### A computational survey of density, Young's modulus, transverse speed of sound and lattice parameter a in crystals with the Heusler structure

The following table summarizes calculated density, Young's modulus, transverse speed of sound and lattice parameter a for 12 crystals with the Heusler structure. The calculations employed PBEsol as implemented in VASP 6.6.1.

```
crystal,density (g/cm³),Young's modulus (GPa),transverse speed of sound (km/s),a (Å)
Hf2CoPd,13.221,97.05,1.617,6.402
HfRu2Sn,12.857,300.22,3.026,6.366
TaInNi2,12.091,165.10,2.241,6.100
Ti2PtMo,10.727,250.85,2.998,6.210
LiPdSn2,7.826,39.99,1.342,6.677
Ti2FeCo,6.980,205.11,3.332,5.851
Sc2ZnPd,6.120,109.53,2.600,6.573
Mg2AgSb,5.521,57.50,1.976,6.943
NaLi2Pb,4.840,39.42,1.824,6.945
Ca2LiTl,4.389,51.10,2.195,7.612
Ca2LiIn,3.023,51.12,2.639,7.627
Ca2LiGa,2.571,55.15,2.989,7.400
```

A higher transverse speed of sound is, for the most part, accompanied by a higher Young's modulus. One departure from the trend concerns Ca2LiTl and Hf2CoPd: the transverse speed of sound of Ca2LiTl is higher (2.195 km/s versus 1.617 km/s), yet its Young's modulus (51.10 GPa) is lower than that of Hf2CoPd (97.05 GPa).

Likewise, Ca2LiGa does not follow the trend when compared with TaInNi2: its transverse speed of sound is higher (2.989 km/s against 2.241 km/s), whereas its Young's modulus, at 55.15 GPa, is lower than the 165.10 GPa of TaInNi2. Of all entries, Ti2FeCo shows the highest transverse speed of sound, 3.332 km/s, whereas the transverse speed of sound of LiPdSn2, 1.342 km/s, is the lowest.